Gap between filled and empty levels, maximum shift of a host atom and defect formation energy for point defects in crystals that contain mercury

This table holds gap between filled and empty levels, maximum shift of a host atom and defect formation energy of 6 point defects in crystals that contain mercury. None of it is measured. I calculated everything with PBEsol in GPAW 26.7.0.

| crystal | crystal structure | defect | gap between filled and empty levels (eV) | max. shift of a host atom (Å) | defect formation energy (eV) |
|---|---|---|---|---|---|
| CdHgSnS4 | I-4 | Cd-on-Hg antisite, cell of 35 atoms | 1.000 | 0.03 | -0.8 |
| Cd4Hg2SeS5 | P3m1 | Cd vacancy (site 4 of 4), cell of 35 atoms | 0.000 | 0.26 | 3.7 |
| HgCdSe2 | P-4m2 | F interstitial, cell of 33 atoms | 0.000 | 0.29 | -1.5 |
| CdHgTeSe | Pmm2 | Se vacancy, cell of 31 atoms | 0.625 | 0.87 | 2.1 |
| ZnCdHg2S4 | Amm2 | Cu interstitial, cell of 33 atoms | 0.000 | 1.01 | 1.4 |
| CdHgTeS | R3m | Cd interstitial, cell of 29 atoms | 0.318 | 1.63 | 0.7 |

The maximum shift of a host atom and the gap between filled and empty levels show no clear connection here. All defects here are neutral. Their energies refer to exchange of atoms with the pure elements.